Computed band gaps of selected crystals of two elements

The table lists the band gaps of 6 crystals of two elements, calculated with mBJ in VASP 6.6.1. The calculations used structures previously relaxed with r2SCAN. Unlike the other quantities, the mean atomic mass is obtained from the formula rather than from the calculations.

```
crystal  structure  mean atomic mass (u)  band gap (eV)
AlO         I4/mmm                 21.49           4.27
GeN2          Pa-3                 33.55           3.81
GeO2        P3_121                 34.88           5.87
SiGe          Pmm2                 50.36           1.05
SnS           Pnma                 75.38           1.33
RuAs2         Pnnm                 83.64           0.55
```

The band gap of GeO2, 5.87 eV, is the largest band gap in the set. At the other end lies RuAs2, with 0.55 eV. A larger band gap generally goes with a lower mean atomic mass in this set. GeO2 and AlO run counter to this trend. The band gap is 5.87 eV for GeO2 and 4.27 eV for AlO, whereas the mean atomic mass is 34.88 u and 21.49 u, so that the mean atomic mass of GeO2 is higher despite its larger band gap.